# Computed surface energy, mean nearest-neighbour distance and electron affinity across films with (11-20) faces

We report here the surface energy, mean nearest-neighbour distance and electron affinity of 8 films with (11-20) faces. Each value comes from a PBEsol calculation run in the unnamed plane-wave code.

```
crystal            crystal structure    film  surface energy (J/m²)  mean nearest-neighbour distance (Å)  electron affinity (eV)
KClO3(11-20)                     R3m  11.4 Å                  0.125                                 1.75                     1.2
GaInSbN(11-20)                   R3m   3.9 Å                  0.315                                 2.09                     3.6
Zn2BeTeSe2(11-20)               P3m1   4.0 Å                  0.355                                 2.29                     3.1
In2AsN(11-20)                    R3m   7.7 Å                  0.380                                 2.24                     4.5
MgCdSeS(11-20)                  P3m1   8.3 Å                  0.419                                 2.46                     4.0
ScInS2(11-20)               P6_3/mmc   7.3 Å                  0.642                                 2.57                     3.3
Sc2BiP(11-20)               P6_3/mmc   3.8 Å                  0.986                                 2.62                     4.6
NbSiC2(11-20)                    R3m   6.4 Å                  1.932                                 1.89                     4.1
```

The surface energy and the electron affinity tend to rise together: a higher surface energy usually comes with a larger electron affinity. An exception is found in ScInS2(11-20) and In2AsN(11-20). The surface energy is 0.642 J/m² for ScInS2(11-20) and 0.380 J/m² for In2AsN(11-20), so ScInS2(11-20) has the higher surface energy, while its electron affinity, 3.3 eV, is smaller than that of In2AsN(11-20), 4.5 eV. Among these crystals, Sc2BiP(11-20) has the largest electron affinity (4.6 eV), while KClO3(11-20) has the smallest (1.2 eV).